Work function and density of states near the Fermi level across films with (001) faces

Each of the 9 films with (001) faces below appears with its work function and density of states near the Fermi level. The values come from calculations with PBE in VASP 6.6.1. We take the geometries from an earlier relaxation with PBEsol.

| crystal | crystal structure | film | work function (eV) | DOS within 0.2 eV of the Fermi level (states/eV per atom) |
|---|---|---|---|---|
| Ti2Zn(001) | I4/mmm | 5.4 Å | 4.0 | 2.59 |
| Rh(001) | fcc | 15.2 Å | 5.1 | 1.46 |
| CaSi(001) | Cmcm | 3.9 Å | 2.8 | 1.22 |
| AlW2(001) | Fmmm | 6.5 Å | 5.6 | 1.19 |
| FeB(001) | Pnma | 5.9 Å | 4.7 | 0.61 |
| ScGe(001) | Cmcm | 16.8 Å | 3.7 | 0.53 |
| NiAs2(001) | Pnnm | 8.8 Å | 4.8 | 0.49 |
| MoP4(001) | C2/c | 5.4 Å | 5.0 | 0.36 |
| HfTi2N3(001) | Immm | 9.2 Å | 3.2 | 0.35 |

Across the table, the density of states near the Fermi level and the work function appear unrelated. CaSi(001) has the smallest work function of the set and AlW2(001) the largest, with 2.8 eV and 5.6 eV.